This table summarises the outward shift of the neighbours, maximum shift of a host atom and defect formation energy of 6 point defects in crystals that contain sodium. The values are not measured but were calculated with MACE-MPA-0 in MACE.

<table>
<tr><th>crystal</th><th>crystal structure</th><th>defect</th><th>mean outward shift of neighbours (Å)</th><th>max. shift of a host atom (Å)</th><th>defect formation energy (eV)</th></tr>
<tr><td>Na2Te</td><td>antifluorite</td><td>Na vacancy, cell of 23 atoms</td><td>0.077</td><td>0.173</td><td>0.2</td></tr>
<tr><td>Na3AlGeSe</td><td>Ima2</td><td>Na vacancy (6-fold site), cell of 23 atoms</td><td>0.034</td><td>0.227</td><td>0.5</td></tr>
<tr><td>Na3Bi</td><td>Fm-3m</td><td>Bi vacancy, cell of 31 atoms</td><td>0.023</td><td>0.243</td><td>1.9</td></tr>
<tr><td>Na2CuAgO4</td><td>Amm2</td><td>Ag vacancy, +0.5% biaxial strain in the (100) plane, cell of 31 atoms</td><td>0.054</td><td>0.592</td><td>2.6</td></tr>
<tr><td>NaLiTaNbO6</td><td>R3</td><td>Li vacancy, cell of 39 atoms</td><td>0.101</td><td>0.153</td><td>3.7</td></tr>
<tr><td>NaLaZr2O6</td><td>Imm2</td><td>Na-on-La antisite, cell of 40 atoms</td><td>0.091</td><td>0.216</td><td>6.2</td></tr>
</table>

A larger maximum shift of a host atom is, for the most part, accompanied by a smaller outward shift of the neighbours. One departure concerns the Ag vacancy in Na2CuAgO4 and the Na vacancy in Na3AlGeSe. With a maximum shift of a host atom of 0.592 Å, the Ag vacancy in Na2CuAgO4 exceeds the Na vacancy in Na3AlGeSe (0.227 Å), while its outward shift of the neighbours, at 0.054 Å, is larger than that of the Na vacancy in Na3AlGeSe, at 0.034 Å. Of the crystals listed, the Li vacancy in NaLiTaNbO6 has the largest outward shift of the neighbours, at 0.101 Å, and the Bi vacancy in Na3Bi the smallest outward shift of the neighbours, at 0.023 Å. The energies quoted refer to neutral defects and to exchange of atoms with the pure elements.